In this experiment the elastic constant C33 and volume per atom of 18 crystals that contain nickel were computed with PBEsol, and VASP was used for all runs. The table collects the results.

\begin{tabular}{lrrr}
\hline
crystal & structure & C33 (GPa) & volume per atom (Å³) \\
\hline
NiRuSi2 & P4/mmm & 364 & 11.664 \\
YFeNiSi2 & I-4m2 & 251 & 14.408 \\
Al2NiRh & P4/mmm & 247 & 12.476 \\
Al3NiCu & P-3m1 & 294 & 13.969 \\
NbNi4 & I4/m & 300 & 11.617 \\
Ni4Re & I4/m & 379 & 11.075 \\
AlNiCu & P3m1 & 300 & 12.062 \\
Co2NiIr & P4/mmm & 349 & 11.425 \\
NiPdSiGe & P4mm & 302 & 13.439 \\
Ni2B & I4/mcm & 404 & 8.489 \\
MnFeNiPt & P4mm & 285 & 12.561 \\
LiNi2P2 & I4/mmm & 261 & 12.637 \\
NiPt & P4/mmm & 306 & 12.826 \\
ThNi2 & P6/mmm & 146 & 17.607 \\
CaNi2P2 & I4/mmm & 238 & 13.831 \\
NiRu & R-3m & 511 & 12.026 \\
Ni3Pb2Se2 & R-3m & 116 & 18.222 \\
Al3NiIrRu & P4mm & 371 & 12.784 \\
\hline
\end{tabular}

Of all crystals in the table, NiRu has the highest elastic constant C33, at 511 GPa, and Ni3Pb2Se2 the lowest, at 116 GPa. In most pairs of crystals, the one with the larger volume per atom has the lower elastic constant C33.

Compare Al3NiIrRu with NbNi4: although Al3NiIrRu has the larger volume per atom, 12.784 Å³ as opposed to 11.617 Å³, its elastic constant C33 (371 GPa) is higher than that of NbNi4 (300 GPa). AlNiCu and NiRu sit almost level in volume per atom (12.062 Å³ and 12.026 Å³), while their elastic constant C33 values, 300 GPa and 511 GPa, are well apart. If only the 3 crystals that contain ruthenium are taken, the mean elastic constant C33 is 415 GPa. For the crystals that remain it is 279 GPa.